So what's in the table: 10 crystals with the Heusler structure, with longitudinal speed of sound and elastic constant C12 for each, worked out using PET-OMat-S in UPET 0.3.1.

```
crystal	longitudinal speed of sound (km/s)	C12 (GPa)
Ac2ZnHg	2.533	35.2
KNa2Sb	3.365	12.8
LiIn2Pt	3.537	75.9
In2CoCu	3.872	94.9
TiMnRh2	5.016	160.0
MnCo2Sb	5.179	125.6
ZrFe2Sn	5.628	82.5
TaAlRu2	5.853	148.7
Ti2AlMo	6.081	125.2
MnCo2Ge	6.089	165.5
```

- In most cases, a crystal with a higher elastic constant C12 also has a higher longitudinal speed of sound.
- It doesn't hold for TiMnRh2 compared with Ti2AlMo. Its elastic constant C12 is higher (160.0 GPa against 125.2 GPa), yet its longitudinal speed of sound, at 5.016 km/s, is lower than that of Ti2AlMo, at 6.081 km/s.
- Take the 3 crystals that contain manganese: mean elastic constant C12 150.4 GPa. The others: mean elastic constant C12 82.2 GPa.
- Of all the crystals listed, MnCo2Ge comes out with the highest elastic constant C12, 165.5 GPa, while KNa2Sb has the lowest, 12.8 GPa.